### Table of bulk modulus, Poisson's ratio, Debye temperature and shear modulus for crystals that contain tellurium

Here are 10 crystals that contain tellurium with their bulk modulus, Poisson's ratio, Debye temperature and shear modulus. The values were calculated with Stillinger-Weber, using LAMMPS.

\begin{tabular}{lrrrrr}
\hline
crystal & structure & bulk modulus (GPa) & Poisson's ratio & elastic Debye temperature (K) & shear modulus (GPa) \\
\hline
Cd12TeSe2S9 & P31m & 58 & 0.24 & 299.13 & 37 \\
Zn4TeS3 & Cm & 86 & 0.33 & 322.63 & 34 \\
Zn3Cd5Te2Se2S4 & Cm & 64 & 0.28 & 282.02 & 33 \\
ZnCd2TeSeS & Pmn2\_1 & 60 & 0.28 & 260.77 & 30 \\
Cd4Te2SeS & Amm2 & 48 & 0.28 & 226.06 & 25 \\
ZnCd2Te2Se & Imm2 & 51 & 0.30 & 215.82 & 23 \\
Zn3CdTe3Se & Pmm2 & 54 & 0.31 & 220.96 & 23 \\
Zn3HgTe3S & Pmm2 & 58 & 0.34 & 205.70 & 21 \\
ZnCd2Te3 & Pm & 46 & 0.31 & 196.20 & 20 \\
Hg4TeSe2S & Cm & 52 & 0.34 & 163.11 & 18 \\
\hline
\end{tabular}

There is a tendency for a higher shear modulus to go with a higher Debye temperature. It is a tendency, not a strict rule. An example that does not fit is Cd12TeSe2S9, whose shear modulus of 37 GPa is higher than the 34 GPa of Zn4TeS3, while its Debye temperature, at 299.13 K, is lower than the 322.63 K of Zn4TeS3. Zn4TeS3 has the highest Debye temperature in the table, at 322.63 K. The lowest Debye temperature belongs to Hg4TeSe2S, at 163.11 K. Calculations of this sort don't establish that each crystal can be made, and some of them exist only on paper.